This table holds calculated values of the gap between filled and empty levels and change in volume per atom for 11 point defects in crystals that contain calcium, obtained with r2SCAN+rVV10 in the unnamed code.

| crystal | crystal structure | defect | gap between filled and empty levels (eV) | change in volume (%) |
|---|---|---|---|---|
| BaCaTi2O6 | Amm2 | Sr-doped, cell of 40 atoms | 2.5 | -2.01 |
| SrCaSb | I4/mmm | Sn-doped, cell of 30 atoms | 0.0 | -0.09 |
| CaF2 | fluorite | O-doped, cell of 48 atoms | 0.0 | 0.31 |
| CaCO3 | R-3c | F-doped, cell of 40 atoms | 1.1 | 0.34 |
| CaHf2PbO6 | Imm2 | Sr-doped, cell of 40 atoms | 3.8 | 0.77 |
| Ca2VO3 | C2/m | Zr-doped, cell of 48 atoms | 0.2 | 1.05 |
| CaP | P-62m | Pb-doped, cell of 36 atoms | 0.0 | 2.45 |
| CaAl2O4 | P2_1/m | Hg-doped, cell of 56 atoms | 0.8 | 3.16 |
| CaTiGeO5 | C2/c | Pb-doped, cell of 32 atoms | 2.5 | 3.37 |
| CaZnO2 | P-4m2 | Sn-doped, cell of 32 atoms | 0.5 | 4.01 |
| Ca2Ga2O5 | Ima2 | Pb-doped, cell of 36 atoms | 0.0 | 5.00 |

We find no clear connection between the gap between filled and empty levels and the change in volume per atom of these crystals. The change in volume per atom ranges from -2.01 % for Sr-doped BaCaTi2O6 to 5.00 % for Pb-doped Ca2Ga2O5.